**The change in volume per atom and maximum gap near the Fermi level of point defects in crystals that contain oxygen**

Using HSE06 in the unnamed code, I worked out the change in volume per atom and maximum gap near the Fermi level for 6 point defects in crystals that contain oxygen, and these calculated values make up the table below.

```
crystal  crystal structure                      defect  change in volume (%)  max. gap near the Fermi level (eV)
SiO2                P3_221  Nb-doped, cell of 27 atoms                 7.573                               3.797
ZnO               wurtzite  Te-doped, cell of 36 atoms                 3.482                               1.243
Si2N2O              Cmc2_1  Pt-doped, cell of 40 atoms                 0.881                               2.567
SrTiO3              I4/mcm                    12.5% Bi                 0.756                               3.506
BaZrO3    cubic perovskite   H-doped, cell of 40 atoms                 0.214                               4.679
HfO2              P4_2/nmc                    12.5% Co                -1.665                               2.637
```

H-doped BaZrO3 comes out with the largest maximum gap near the Fermi level in the table, 4.679 eV, whilst Te-doped ZnO has the smallest maximum gap near the Fermi level, 1.243 eV. No clear trend links the change in volume per atom to the maximum gap near the Fermi level in this set of results.